### Minimum direct gaps of crystals of space group I2_12_12_1

The table lists the minimum direct gaps of 6 crystals of space group I2_12_12_1, calculated with HSE06 in the unnamed plane-wave code. Before these calculations, the structures were relaxed with r2SCAN. Mean atomic masses are taken from the formulas, not from the calculations.

| crystal | mean atomic mass (u) | minimum direct gap (eV) |
|---|---|---|
| MgGeAsP | 50.71 | 1.96 |
| MgSiAsP | 39.57 | 1.89 |
| MgSnAsP | 62.23 | 1.67 |
| ZnSnAsP | 72.50 | 1.15 |
| MgPbAsP | 84.35 | 0.76 |
| CdSnAsP | 84.25 | 0.70 |

MgGeAsP and CdSnAsP mark the two ends of the range in minimum direct gap, with 1.96 eV and 0.70 eV. A higher mean atomic mass tends to come with a smaller minimum direct gap. The trend does not always hold. MgGeAsP has a higher mean atomic mass than MgSiAsP (50.71 u against 39.57 u), yet its minimum direct gap is larger: 1.96 eV compared with 1.89 eV. Down the group, the minimum direct gap does not change in one direction: MgSiAsP 1.89 eV, MgGeAsP 1.96 eV, MgSnAsP 1.67 eV, MgPbAsP 0.76 eV.